For 15 crystals that contain carbon we calculated the net spin moments per atom with LDA in FLEUR, and the table collects those values. Before these calculations, the crystal structures had already been relaxed with PBEsol. The mean atomic mass is set by the formula alone, and the calculations don't enter into it.

```
crystal,net moment per atom (μB),mean atomic mass (u)
TiCrCN (Cm),0.00,31.5
TiCrCN (Pmmm),0.00,31.5
Ti2Cr2CN3 (Cmmm),0.26,31.7
Cr4C3N (Pm-3m),0.40,32.3
Mn3AlC (Pm-3m),0.70,40.8
ZrVCN (P3m1),0.00,42.0
ZrCrCN (P4/mmm),0.46,42.3
NbCrCN (P4/mmm),0.00,42.7
TbNi2B2C (I4/mmm),0.96,51.7
HfCo3C (Pm-3m),0.12,73.5
TiTa2CN2 (P-6m2),0.00,75.0
Ta2CrC3 (Immm),0.28,75.0
CrW2CN2 (Imm2),0.38,76.6
LaPrCF (R3m),0.48,77.7
HfCrC (P3m1),0.00,80.8
```

- If you try to match mean atomic mass against net spin moment per atom, nothing systematic comes out here.
- If you look at ZrVCN and ZrCrCN, the mean atomic mass is close, 42.0 u versus 42.3 u, but the net spin moment per atom is 0.00 μB versus 0.46 μB, which is a clear difference.
- Take the 4 crystals that contain titanium. Their mean net spin moment per atom is 0.07 μB. For the remaining crystals it's 0.34 μB.